For 9 crystals of space group P4/mmm, the table gives the degree of spin polarisation near the Fermi level and net spin moment per atom as PBE calculations in FLEUR yield them. The structures we use had previously been relaxed with a different method, PBEsol. The calculations play no part in the mean atomic mass, which the formula already gives.

```
crystal	degree of spin polarisation (%)	mean atomic mass (u)	net moment per atom (μB)
Ba2CeMoS6	42.83	70	0.143
Mn3NiAs	48.88	60	2.145
Mn3NiP	36.53	51	1.836
Fe2NiPt	27.41	91	1.606
Mn3NiN	57.25	48	0.934
CoCu5	46.55	63	0.265
Fe2CoPt5	20.85	143	1.243
MnPd6Pt	11.53	111	0.559
FeCo7	65.02	59	1.730
```

- The mean atomic mass and the degree of spin polarisation near the Fermi level mostly move in opposite directions in this table.
- Mn3NiAs and Mn3NiP run against this trend: Mn3NiAs has the higher mean atomic mass (60 u against 51 u), yet its degree of spin polarisation near the Fermi level is higher, 48.88 % against 36.53 %.
- The degree of spin polarisation near the Fermi level shows no steady trend as one element descends its group: Mn3NiN 57.25 %, Mn3NiP 36.53 %, Mn3NiAs 48.88 %.